Results for films with (100) faces: minimum direct gap, electron affinity and ionisation energy

For 13 films with (100) faces, minimum direct gap, electron affinity and ionisation energy were calculated with PBE+D3(BJ) in CP2K 2026.2 and are given in the table. The crystal structures had been relaxed with PBEsol beforehand.

```
crystal        crystal structure    film  minimum direct gap (eV)  electron affinity (eV)  ionisation energy (eV)
SrCa2F6(100)              I4/mmm   5.9 Å                     5.43                     0.9                   6.340
Al2O3(100)                  C2/m  22.9 Å                     4.71                     2.5                   6.988
LiGaS2(100)               Pna2_1  13.1 Å                     2.43                     3.7                   6.093
AlGa2P3(100)               I-4m2   3.9 Å                     2.09                     3.7                   5.772
GeO2(100)                 rutile  13.3 Å                     1.96                     6.3                   8.264
Zn2HgSe3(100)               Imm2   4.1 Å                     1.87                     3.7                   5.581
GaAlN2(100)               Pmn2_1   4.7 Å                     1.71                     3.8                   5.508
LaTeF(100)                P4/nmm   8.5 Å                     1.57                     3.4                   4.953
Bi2SeO2(100)              I4/mmm   3.9 Å                     1.56                     3.4                   4.947
Ga2InN3(100)              Cmc2_1  14.9 Å                     1.21                     4.8                   6.039
KAgTe(100)                P4/nmm   9.4 Å                     0.77                     2.5                   3.238
Si2GeC(100)               Pmn2_1   9.9 Å                     0.56                     4.4                   4.747
Al3AsP2(100)                Imm2   5.9 Å                     0.50                     5.3                   5.615
```

The ionisation energy ranged from 3.238 eV for KAgTe(100) to 8.264 eV for GeO2(100). On the whole, a higher ionisation energy went with a larger minimum direct gap in this table. The comparison of Al3AsP2(100) with Bi2SeO2(100) ran the other way. With 5.615 eV against 4.947 eV, Al3AsP2(100) had the higher ionisation energy, yet its minimum direct gap of 0.50 eV was smaller than the 1.56 eV of Bi2SeO2(100). A further case was recorded for Ga2InN3(100) and Zn2HgSe3(100). Of the two, Ga2InN3(100) had the higher ionisation energy, at 6.039 eV against 5.581 eV. Its minimum direct gap, however, was smaller: 1.21 eV for Ga2InN3(100) against 1.87 eV for Zn2HgSe3(100). Averaged over the 3 crystals that contain oxygen, the ionisation energy was 6.733 eV. For the rest it was 5.389 eV.